In this example we look at 9 nitrogen vacancies in crystals that contain nitrogen. For each of them the table gives the maximum shift of a host atom and defect formation energy, all calculated with PBE using VASP 6.6.1.

\begin{tabular}{lrrrr}
\hline
crystal & crystal structure & defect & max. shift of a host atom (Å) & defect formation energy (eV) \\
\hline
GaIn5N6 & P3m1 & N vacancy (site 5 of 6), cell of 35 atoms & 0.18 & 1.520 \\
Al2Ga3InN6 & Cm & N vacancy (next to 1 Al, 1 Ga and 2 In), cell of 35 atoms & 0.25 & 2.360 \\
AlGaPN & P3m1 & N vacancy (next to 1 Al and 3 Ga), cell of 35 atoms & 0.12 & 3.010 \\
Si3Ge3N8 & C2 & N vacancy (site 2 of 4), cell of 27 atoms & 0.23 & 3.025 \\
Zr2Hf3N5 & C2/m & N vacancy (next to 3 Hf and 3 Zr), cell of 29 atoms & 0.05 & 3.229 \\
Hf2TiCN2 & P3m1 & N vacancy (site 4 of 4), cell of 35 atoms & 0.05 & 3.232 \\
GaAlN2 & P3m1 & N vacancy (next to 4 Ga), cell of 31 atoms & 0.08 & 3.294 \\
TiMoN & P31m & N vacancy (site 2 of 2), cell of 26 atoms & 0.05 & 3.427 \\
Al2GaN3 & Cm & N vacancy (site 5 of 6), cell of 35 atoms & 0.10 & 4.080 \\
\hline
\end{tabular}

The defect formation energy of the N vacancy in AlGaPN (3.010 eV) is almost equal to that of the N vacancy in Si3Ge3N8 (3.025 eV), and yet their values of maximum shift of a host atom are clearly apart: 0.12 Å for the N vacancy in AlGaPN and 0.23 Å for the N vacancy in Si3Ge3N8. There is a clear inverse trend between the defect formation energy and the maximum shift of a host atom. On the whole, the crystals with a higher defect formation energy show a smaller maximum shift of a host atom. Not every pair follows the trend, however. The N vacancy in Al2GaN3 has a higher defect formation energy than the N vacancy in Zr2Hf3N5, with 4.080 eV compared with 3.229 eV, but its maximum shift of a host atom of 0.10 Å is larger than the 0.05 Å of the N vacancy in Zr2Hf3N5.

In this example the defects carry no charge, and their energies are for atoms exchanged with the pure elements.